Calculated volume per atom, linear thermal expansion coefficient at 300 K and Grüneisen parameter for crystals that contain palladium

Calculations with PET-OMAD-S in UPET supplied the volume per atom, linear thermal expansion coefficient at 300 K and Grüneisen parameter for the 16 crystals that contain palladium listed here.

| crystal | structure | volume per atom (Å³) | linear thermal expansion at 300 K (×10⁻⁶/K) | Grüneisen parameter at 300 K |
|---|---|---|---|---|
| CsRbPdC2 | P3m1 | 27.04 | 20 | 1.09 |
| SrPd | Cmcm | 26.19 | 15 | 1.20 |
| PdTe | NiAs type | 21.14 | 13 | 2.25 |
| PdPt3As8 | R-3 | 17.93 | 8 | 1.55 |
| Ga2Pd | antifluorite | 17.12 | 14 | 1.90 |
| Sc2NiPd | Heusler | 16.40 | 14 | 1.90 |
| CaPd2P2 | I4/mmm | 16.28 | 14 | 2.14 |
| HfPdSi | Pnma | 15.77 | 9 | 1.84 |
| TaPd2 | Immm | 15.28 | 9 | 2.32 |
| NbPd2 | Immm | 15.27 | 11 | 2.48 |
| NbPd3 | I4/mmm | 14.98 | 11 | 2.54 |
| PdPt3 | Cu3Au type | 14.83 | 9 | 2.67 |
| TaPdSi | Pnma | 14.70 | 10 | 2.45 |
| TiPdSi | Pnma | 14.46 | 9 | 1.76 |
| PdIr | P4/mmm | 14.20 | 10 | 3.07 |
| PdIr3 | Cu3Au type | 14.12 | 9 | 3.26 |

Broadly speaking, volume per atom and Grüneisen parameter move in opposite directions in this table. One departure from the rule concerns PdTe and TiPdSi. Although PdTe has the larger volume per atom (21.14 Å³, compared with 14.46 Å³), its Grüneisen parameter of 2.25 is larger than the 1.76 of TiPdSi. A close match in volume per atom does not guarantee a close match in Grüneisen parameter. TiPdSi and PdIr lie at 14.46 Å³ and 14.20 Å³ in the one, yet at 1.76 and 3.07 in the other.